## Crystals of space group R-3: density and band gap

For 8 crystals of space group R-3, this entry gives density and band gap as obtained from PBEsol calculations in VASP 6.6.1.

```
crystal   density (g/cm³)  band gap (eV)
Ni6CuS16              4.5            0.0
Si                    2.6            0.0
Br                    4.1            0.8
LuAsF6                6.9            4.6
Ge                    5.8            0.0
S                     2.3            1.9
ScGaCl6               2.3            3.3
RbZnBr3               4.1            3.1
```

No clear relation between band gap and density appears in this table.